This table contains 9 point defects in crystals that contain silicon. For each, the density of states near the Fermi level and defect formation energy were calculated with PBEsol in Quantum ESPRESSO 7.5.

\begin{tabular}{lrrrr}
\hline
crystal & crystal structure & defect & DOS within 0.4 eV of the Fermi level (states/eV per atom) & defect formation energy (eV) \\
\hline
HfTaSi2 & R-3m & Hf vacancy, cell of 27 atoms & 0.54 & 2.42 \\
SiC & NiAs type & Si-on-C antisite, cell of 36 atoms & 0.12 & 5.38 \\
LaIrSi3 & I4mm & Ir-on-Si antisite (5-fold site), cell of 25 atoms & 0.34 & -0.04 \\
WSiC2 & P3m1 & C-on-Si antisite (site 2 of 2), cell of 32 atoms & 0.35 & 3.80 \\
SiSn & R3m & Sn vacancy (site 5 of 5), cell of 29 atoms & 0.22 & 0.12 \\
PdPtSi & Amm2 & Pd-on-Si antisite (next to 4 Pd and 5 Pt), cell of 36 atoms & 0.34 & 2.84 \\
TaWSiC & C2/m & Ta vacancy (16-fold site), +1.2\% biaxial strain in the (001) plane, cell of 23 atoms & 0.40 & 1.87 \\
Si3Ge2C & P3m1 & C-on-Ge antisite (site 1 of 2), cell of 24 atoms & 0.14 & 0.38 \\
Y3Si2I & P-3m1 & Si vacancy, cell of 23 atoms & 0.40 & 1.78 \\
\hline
\end{tabular}

The Hf vacancy in HfTaSi2 shows the highest density of states near the Fermi level in the table, 0.54 states/eV per atom. The lowest density of states near the Fermi level, 0.12 states/eV per atom, belongs to the Si-on-C antisite in SiC. The density of states near the Fermi level and the defect formation energy appear unrelated in these data. Averaged over the 4 crystals that contain carbon, the density of states near the Fermi level is 0.25 states/eV per atom. For the remaining crystals it is 0.37 states/eV per atom.

All defects carry no charge. Their energies refer to exchange of atoms with the pure elements.